The table lists the gap between filled and empty levels and maximum atomic spin moment of 9 vanadium-doped crystals, calculated with HSE06 in VASP 6.6.1. Before these calculations, each structure was relaxed with r2SCAN.

| crystal | crystal structure | defect | gap between filled and empty levels (eV) | max. spin moment of an atom (μB) |
|---|---|---|---|---|
| ZnS | P6_3mc | V-doped, cell of 32 atoms | 0.431 | 2.536 |
| GaSb | zinc blende | V-doped, cell of 32 atoms | 0.900 | 2.191 |
| Cu2HgSnS4 | I-42m | V-doped, cell of 32 atoms | 1.061 | 1.270 |
| CdTe | P3_121 | V-doped, cell of 24 atoms | 1.098 | 2.680 |
| GaCuSe2 | I-42d | V-doped, cell of 32 atoms | 1.631 | 1.983 |
| InGaZnO4 | R3m | V-doped, cell of 28 atoms | 1.895 | 1.892 |
| GaN | zinc blende | V-doped, cell of 32 atoms | 2.106 | 1.846 |
| BaZrO3 | I4/mcm | V-doped, cell of 40 atoms | 3.061 | 0.983 |
| GeO2 | rutile | V-doped, cell of 24 atoms | 3.238 | 1.001 |

Crystals with a larger maximum atomic spin moment mostly have a smaller gap between filled and empty levels. One exception: V-doped CdTe has a larger maximum atomic spin moment than V-doped GaSb (2.680 μB against 2.191 μB), while its gap between filled and empty levels is larger (1.098 eV against 0.900 eV). The largest maximum atomic spin moment belongs to V-doped CdTe, the smallest to V-doped BaZrO3.